**Minimum direct gap and shear modulus for a set of crystals that contain arsenic**

For 18 crystals that contain arsenic, the minimum direct gap and shear modulus were calculated with r2SCAN using VASP, and the results are collected in the following table. The mean atomic mass follows from the chemical formula alone and is not a result of the calculations.

```
crystal,minimum direct gap (eV),mean atomic mass (u),shear modulus (GPa)
Mg3As2 (P-3m1),1.7,44.55,26
AlInAsP (Pmm2),1.6,61.92,39
RuSbAs (Pmn2_1),0.6,99.25,100
AlGaAsP (I2_12_12_1),1.9,50.65,51
CdSiSbAs (I2_12_12_1),0.5,84.29,29
In4SbAsP2 (Pmm2),0.2,89.74,29
AlGaBiAs (I2_12_12_1),0.3,95.15,34
MgHgGe2As4 (I-4),0.3,83.73,30
RuAsP (Pmn2_1),1.0,68.99,134
Ga4As3P (Pmm2),1.2,66.83,51
RuAs2 (Pnnm),0.9,83.64,119
AlAsO4 (I-4),5.3,27.65,18
In4As3P (Amm2),0.3,89.38,30
Ga5InAs6 (P3m1),0.4,76.08,43
PtAs2 (Pa-3),1.1,114.97,99
AlGa4As5 (I-4),1.3,68.05,47
NaLaAsI (P4/mmm),0.5,90.93,26
KSnAs (P6_3mc),0.7,77.58,19
```

As far as this table shows, the shear modulus cannot be told from the mean atomic mass. Averaged over the 3 crystals that contain ruthenium, the shear modulus is 118 GPa. For the remaining crystals the mean is 38 GPa.

Close in mean atomic mass (84.29 u and 83.64 u), the crystals CdSiSbAs and RuAs2 are far apart in shear modulus, at 29 GPa and 119 GPa. At one end of the range lies RuAsP, with a shear modulus of 134 GPa. At the other lies AlAsO4, with 18 GPa.

Calculations of this kind do not show whether all of these crystals can be made, and some of them exist only on paper.